**Electron affinity, band gap and ionisation energy of films with (11-20) faces that contain tellurium**

The data set covers 15 films with (11-20) faces that contain tellurium. For each of them the table gives the electron affinity, band gap and ionisation energy, calculated with r2SCAN in VASP. All structures come from an earlier relaxation with PBEsol, and I used them as they were.

```
crystal            crystal structure                    film  electron affinity (eV)  band gap (eV)  ionisation energy (eV)
Zn2Cd2TeS3(11-20)                  –  8 Å, Te at the surface                    3.42          2.667                   6.090
HfTeO(11-20)                    P3m1                   7.1 Å                    4.12          1.804                   5.921
HgCdTe2(11-20)                  P3m1                   9.2 Å                    3.90          1.516                   5.420
Cd2HgTe2Se(11-20)               P3m1                   9.0 Å                    4.01          1.472                   5.484
Pb2TeS(11-20)                   R-3m                   8.7 Å                    3.51          1.370                   4.879
MnCdTe2(11-20)                  P3m1                   9.0 Å                    3.95          1.204                   5.159
Pb2TeSe(11-20)                  R-3m                   8.9 Å                    3.68          1.197                   4.875
NaBiTe2(11-20)                   R3m                   5.2 Å                    4.25          1.195                   5.449
LiScTe2(11-20)                   R3m                   9.2 Å                    3.89          1.076                   4.970
Sn5Te4Se(11-20)                 R-3m                   4.4 Å                    3.69          1.037                   4.729
SnPbTeSe(11-20)                  R3m                   8.8 Å                    3.75          0.965                   4.720
Al2TeC(11-20)                    R3m                   9.1 Å                    3.81          0.723                   4.537
MnTe(11-20)                 wurtzite                   6.6 Å                    4.19          0.702                   4.893
TlBiTeSe(11-20)                  R3m                   6.6 Å                    4.08          0.411                   4.493
NiTeSe(11-20)                   P3m1                   3.7 Å                    4.29          0.154                   4.441
```

I find the largest band gap for Zn2Cd2TeS3(11-20) (2.667 eV) and the smallest band gap for NiTeSe(11-20) (0.154 eV). Most crystals with a larger band gap also come out with a higher ionisation energy. Compare Pb2TeS(11-20) with NaBiTe2(11-20). With 1.370 eV against 1.195 eV, Pb2TeS(11-20) has a larger band gap, yet its ionisation energy of 4.879 eV is lower than the 5.449 eV of NaBiTe2(11-20).